The net spin moment per atom and density of states near the Fermi level of films with (110) faces

Here we have 6 films with (110) faces. For each one the table gives the net spin moment per atom and density of states near the Fermi level. These are calculated values, from r2SCAN+rVV10 runs in VASP. All structures had already been relaxed with PBE. The calculations here used those structures.

| crystal | crystal structure | film | net moment per atom (μB) | DOS within 0.2 eV of the Fermi level (states/eV per atom) |
|---|---|---|---|---|
| Fe3Co(110) | Fm-3m | 6.0 Å | 2.598 | 0.715 |
| HfCoSi(110) | half-Heusler | 6.1 Å | 0.124 | 0.713 |
| MnFeNi4Si2(110) | – | 8 Å, Fe at the surface | 1.066 | 0.637 |
| MnNi2Si(110) | – | 8 Å, Mn at the surface | 1.159 | 0.586 |
| Mn3Pt5Re2Sb5(110) | – | 11 Å, Re at the surface | 1.126 | 0.486 |
| MnPtSb(110) | half-Heusler | 11.0 Å | 1.400 | 0.418 |

In this set, Fe3Co(110) has the highest density of states near the Fermi level: 0.715 states/eV per atom. MnPtSb(110) lies at the other end, with 0.418 states/eV per atom. Look at the density of states near the Fermi level and net spin moment per atom columns side by side. No clear trend appears in this set.